The density, entropy at 298 K, maximum zone-centre phonon frequency without LO shift and shear modulus of 9 crystals of space group I-4 were calculated with UPET at the PET-OMAD-S level and are collected in the table.

| crystal | density (g/cm³) | entropy at 298 K (J/(K·mol of atoms)) | max. phonon at Γ, no LO shift (cm⁻¹) | shear modulus (GPa) |
|---|---|---|---|---|
| Al2CdS4 | 3.2 | 27.4 | 440.70 | 22.7 |
| TiSnS4 | 3.2 | 33.7 | 418.18 | 8.7 |
| ZnGa2S4 | 3.9 | 28.6 | 358.87 | 30.7 |
| Al2HgS4 | 4.1 | 29.2 | 445.87 | 22.6 |
| Sc2CdSe4 | 4.3 | 40.8 | 286.17 | 7.8 |
| LiIn2AgTe4 | 5.4 | 43.6 | 331.38 | 14.2 |
| ZnIn2Se4 | 5.5 | 40.2 | 213.31 | 17.9 |
| Al2HgTe4 | 5.7 | 42.1 | 330.38 | 17.5 |
| Ga2HgSe4 | 6.2 | 40.1 | 250.38 | 19.4 |

The highest entropy at 298 K belongs to LiIn2AgTe4 (43.6 J/(K·mol of atoms)), the lowest entropy at 298 K to Al2CdS4 (27.4 J/(K·mol of atoms)). Crystals with a higher shear modulus tend to have a lower entropy at 298 K. One exception is LiIn2AgTe4, whose shear modulus of 14.2 GPa is higher than the 7.8 GPa of Sc2CdSe4, whilst its entropy at 298 K, 43.6 J/(K·mol of atoms), is higher than 40.8 J/(K·mol of atoms). ZnIn2Se4 and TiSnS4 go against the tendency too. Although the shear modulus of ZnIn2Se4 (17.9 GPa) is higher than that of TiSnS4 (8.7 GPa), the entropy at 298 K of ZnIn2Se4 (40.2 J/(K·mol of atoms)) is higher than that of TiSnS4 (33.7 J/(K·mol of atoms)). The mean entropy at 298 K is 29.7 J/(K·mol of atoms) for the 4 crystals that contain sulfur and 41.4 J/(K·mol of atoms) for the others.